Films with (010) faces that contain oxygen: electron affinity, band gap and ionisation energy

For 13 films with (010) faces that contain oxygen I computed the electron affinity, band gap and ionisation energy with PBE0@PBE in GPAW, and the results are collected in the table below. The geometries used here come from an earlier relaxation with PBEsol.

```
crystal        crystal structure    film  electron affinity (eV)  band gap (eV)  ionisation energy (eV)
ZrHfO4(010)                 Pmmn   8.9 Å                   1.016           5.62                   6.636
Ta2O5(010)                  Cmmm   6.5 Å                   2.759           4.45                   7.214
Nb2O5(010)                  Pmmn  12.9 Å                   3.550           3.81                   7.364
MgZnO2(010)                   Cm   4.9 Å                   2.827           4.65                   7.473
Sr2ZnWO6(010)             P2_1/c   8.4 Å                   2.638           4.89                   7.527
Si2N2O(010)               Cmc2_1   8.3 Å                   2.642           5.23                   7.872
SiGeO4(010)                   Pc  15.3 Å                   4.216           4.22                   8.432
HfSiO4(010)                 Cmmm   9.8 Å                   4.813           3.70                   8.509
HfSnO4(010)               P2_1/m   6.9 Å                   3.291           5.27                   8.564
YNbO4(010)                  P2/c  10.8 Å                   2.722           5.93                   8.651
TaAlO4(010)                 Pbcn  16.9 Å                   2.758           5.95                   8.712
ZrO2(010)                   Pnma   3.4 Å                   1.654           7.11                   8.765
GeSnO4(010)                 Cmmm  13.1 Å                   5.956           3.24                   9.193
```

On the whole, a larger band gap goes along with a smaller electron affinity in this set. This does not hold for TaAlO4(010) and Sr2ZnWO6(010): the band gap of TaAlO4(010) is larger (5.95 eV compared with 4.89 eV), but its electron affinity is larger, 2.758 eV against 2.638 eV. GeSnO4(010) has the largest electron affinity in the table at 5.956 eV, while ZrHfO4(010) has the smallest at 1.016 eV.